Density and lattice parameter a for a set of crystals of space group Pm-3m that contain selenium

The following values of density and lattice parameter a were calculated for 13 crystals of space group Pm-3m that contain selenium with PBEsol, using the unnamed plane-wave code. The mean atomic mass in the table is taken from the chemical formula, not from the calculations.

```
crystal	density (g/cm³)	a (Å)	mean atomic mass (u)
Zn4Se3S	6.221	5.21	66
Lu3ZrSe4	9.219	5.52	117
Al3InSe4	5.039	5.52	64
Mg4TeSe3	4.413	5.58	58
ZnIn3Se3S	6.336	5.62	85
Ge3SnSe4	5.925	5.68	82
Ca3VSe4	4.342	5.71	61
AlIn3Se4	6.066	5.73	86
CaSn3Se4	5.647	5.94	89
Sn3PbSe4	6.779	5.99	110
SnPb3Se4	7.849	6.07	132
Pb4TeSe3	8.320	6.20	149
Pb4Te3Se	8.316	6.36	161
```

At 6.36 Å, the lattice parameter a of Pb4Te3Se is the largest in the set. That of Zn4Se3S, 5.21 Å, is the smallest. In most cases, a larger lattice parameter a goes with a higher mean atomic mass. The tendency does not hold for Ca3VSe4 and Lu3ZrSe4. The lattice parameter a of Ca3VSe4 is larger, 5.71 Å against 5.52 Å, but its mean atomic mass, 61 u, is lower than that of Lu3ZrSe4, 117 u.